Transverse speed of sound, volume per atom and Young's modulus for crystals that contain aluminium

This table holds transverse speed of sound, volume per atom and Young's modulus of 9 crystals that contain aluminium. None of it is measured. I calculated everything with HSE06 in the unnamed code.

| crystal | structure | transverse speed of sound (km/s) | volume per atom (Å³) | Young's modulus (GPa) |
|---|---|---|---|---|
| Zn2AlAuTe4 | I-42m | 1.95 | 29.5 | 60.23 |
| ZrHfAl4 | F-43m | 4.14 | 17.4 | 241.33 |
| AlB2SbAsP | Cm | 4.21 | 17.4 | 187.91 |
| Ta2Al3Rh | P6_3/mmc | 3.41 | 15.2 | 289.02 |
| Al10WMo | P312 | 4.66 | 15.2 | 257.09 |
| Ta2Al3Co | R-3m | 3.42 | 14.5 | 280.96 |
| AlGa2Co2 | P-3m1 | 3.22 | 13.2 | 192.21 |
| Al3Co2 | P-3m1 | 4.09 | 13.2 | 213.46 |
| Al4CoNi2Cu | Pmmm | 3.67 | 11.9 | 209.88 |

In this table the Young's modulus does not follow the volume per atom in any clear way. Zn2AlAuTe4 has the largest volume per atom in the table, 29.5 Å³. Al4CoNi2Cu has the smallest, 11.9 Å³. I split the table: 4 crystals contain cobalt, with a mean volume per atom of 13.2 Å³. The rest have a mean of 18.9 Å³.